Comparing ionisation energy and surface energy in films that contain sulfur

The table below collects the ionisation energy and surface energy for 19 films that contain sulfur, computed with LDA in VASP.

<table>
<tr><th>crystal</th><th>crystal structure</th><th>film</th><th>ionisation energy (eV)</th><th>surface energy (J/m²)</th></tr>
<tr><td>Ga2S3(110)</td><td>Imm2</td><td>13.7 Å</td><td>6.6</td><td>0.6</td></tr>
<tr><td>NaAg2SbS4(100)</td><td>I-42m</td><td>12.1 Å</td><td>5.6</td><td>0.4</td></tr>
<tr><td>Zn2GeS4(101)</td><td>I-42m</td><td>14.0 Å</td><td>6.4</td><td>0.5</td></tr>
<tr><td>La2S3(010)</td><td>Pnma</td><td>8.2 Å</td><td>5.1</td><td>1.1</td></tr>
<tr><td>VTl2CS(11-20)</td><td>P-6m2</td><td>3.4 Å</td><td>3.8</td><td>0.8</td></tr>
<tr><td>Li2Bi2Se3S(100)</td><td>Imm2</td><td>14.0 Å</td><td>5.1</td><td>0.4</td></tr>
<tr><td>GeS2(10-11)</td><td>P3_221</td><td>8.0 Å</td><td>6.4</td><td>0.6</td></tr>
<tr><td>Cd5Te4S(11-20)</td><td>R3m</td><td>6.7 Å</td><td>5.5</td><td>0.4</td></tr>
<tr><td>Zr2SN2(11-20)</td><td>P6_3/mmc</td><td>3.6 Å</td><td>5.6</td><td>1.7</td></tr>
<tr><td>CdHgSeS(11-20)</td><td>R3m</td><td>6.3 Å</td><td>5.7</td><td>0.4</td></tr>
<tr><td>MgHgS2(11-20)</td><td>R3m</td><td>6.1 Å</td><td>6.0</td><td>0.6</td></tr>
<tr><td>Pb2SeS(010)</td><td>C2/m</td><td>8.4 Å</td><td>4.8</td><td>0.4</td></tr>
<tr><td>LiAgS(100)</td><td>Cmcm</td><td>4.5 Å</td><td>5.7</td><td>0.4</td></tr>
<tr><td>Zr2TeSO2(100)</td><td>P2_1</td><td>5.8 Å</td><td>5.3</td><td>1.0</td></tr>
<tr><td>SnS2(110)</td><td>I-42d</td><td>9.5 Å</td><td>6.4</td><td>0.7</td></tr>
<tr><td>ZrSO(001)</td><td>P2_13</td><td>11.3 Å</td><td>4.9</td><td>1.8</td></tr>
<tr><td>GeSnS2(010)</td><td>Cm</td><td>3.9 Å</td><td>5.0</td><td>0.3</td></tr>
<tr><td>PdS2(010)</td><td>Pbca</td><td>5.6 Å</td><td>5.7</td><td>0.6</td></tr>
<tr><td>HfSnS3(010)</td><td>Pnma</td><td>5.5 Å</td><td>5.9</td><td>0.8</td></tr>
</table>

Here the ionisation energy doesn't say much about the surface energy, and the two don't line up in any clear way. If we look down the ionisation energy column, Ga2S3(110) has the highest ionisation energy, 6.6 eV, while VTl2CS(11-20) has the lowest ionisation energy, 3.8 eV. Look at Cd5Te4S(11-20) and Zr2SN2(11-20). Their ionisation energy is nearly the same (5.5 eV, 5.6 eV), but the surface energy is not: 0.4 J/m² for Cd5Te4S(11-20), 1.7 J/m² for Zr2SN2(11-20).